Calculated band gaps of crystals that contain scandium

Below are the band gaps of 10 crystals that contain scandium, as calculated using r2SCAN+rVV10 in VASP 6.6.1. The crystal structures were relaxed beforehand with PBE. The mean atomic mass column comes from the formula alone and involves no calculation.

| crystal | mean atomic mass (u) | band gap (eV) |
|---|---|---|
| Sc2Si2O7 (C2/m) | 23.46 | 4.86 |
| ScAlO3 (Cm) | 23.99 | 4.81 |
| Sc2AlGaO6 (Cm) | 28.26 | 4.27 |
| ScAlO3 (I4/mcm) | 23.99 | 3.19 |
| ScNbO4 (P-4m2) | 33.64 | 2.27 |
| Sc3AlInN5 (Imm2) | 34.67 | 1.48 |
| Sc2AlN3 (Immm) | 26.49 | 0.90 |
| YSc3Ga3N7 (I4mm) | 37.93 | 0.50 |
| Y2Sc5N7 (R-3m) | 35.76 | 0.32 |
| Ba2ScBiO6 (P4/mmm) | 62.46 | 0.00 |

Crystals whose band gap is larger mostly show a lower mean atomic mass. This does not hold for every pair. ScNbO4 has the larger band gap (2.27 eV against 0.90 eV for Sc2AlN3), yet its mean atomic mass is higher: 33.64 u against 26.49 u. For band gap, the extremes are Sc2Si2O7 at 4.86 eV and Ba2ScBiO6 at 0.00 eV, the former being the largest and the latter the smallest in the table.